**Computed values for crystals that contain selenium: volume per atom and density**

For 13 crystals that contain selenium we have calculated the volume per atom and density with PBEsol, using VASP, and the results are collected in the following table. The mean atomic mass in the table is not a result of the calculations. It follows directly from the formula.

| crystal | structure | mean atomic mass (u) | volume per atom (Å³) | density (g/cm³) |
|---|---|---|---|---|
| Zn4Hg2TeSe5 | P3m1 | 98.76 | 25.36 | 6.5 |
| FeCo8Se3S5 | I4mm | 54.38 | 14.02 | 6.4 |
| ScGaSeS2 | P2/m | 51.55 | 21.59 | 4.0 |
| CdSnSeS | R-3m | 85.54 | 23.10 | 6.2 |
| FeSe | NiAs type | 67.41 | 14.66 | 7.6 |
| Hg4TeSe3 | Pmm2 | 145.86 | 30.35 | 8.0 |
| NaSbTeSe | P3m1 | 87.83 | 33.54 | 4.3 |
| SrSnSe3 | P6_3/mmc | 88.65 | 27.31 | 5.4 |
| ZnSe | P6_422 | 72.18 | 20.19 | 5.9 |
| LiIn2BiSe2 | I-4m2 | 100.58 | 29.40 | 5.7 |
| VPbSe3 | cubic perovskite | 99.01 | 22.88 | 7.2 |
| In3AgAs2Se2 | P-4m2 | 95.01 | 27.81 | 5.7 |
| Cd5SeS4 | Imm2 | 76.93 | 25.45 | 5.0 |

Of all the crystals in the table, NaSbTeSe has the largest volume per atom, 33.54 Å³, and FeCo8Se3S5 the smallest, 14.02 Å³. As a broad tendency, the crystals with the higher mean atomic mass are also those with the larger volume per atom, but the tendency admits exceptions. Exceptions exist, and VPbSe3 and NaSbTeSe provide one. Although VPbSe3 has the higher mean atomic mass of the two, 99.01 u against 87.83 u, its volume per atom of 22.88 Å³ is smaller than that of NaSbTeSe, 33.54 Å³. Another departure concerns Zn4Hg2TeSe5 and SrSnSe3. Although Zn4Hg2TeSe5 has the higher mean atomic mass of the two, 98.76 u as opposed to 88.65 u, it shows the smaller volume per atom: 25.36 Å³ against 27.31 Å³ for SrSnSe3. Averaged over the 3 crystals that contain tellurium, the volume per atom comes to 29.75 Å³, compared with 22.64 Å³ for the rest.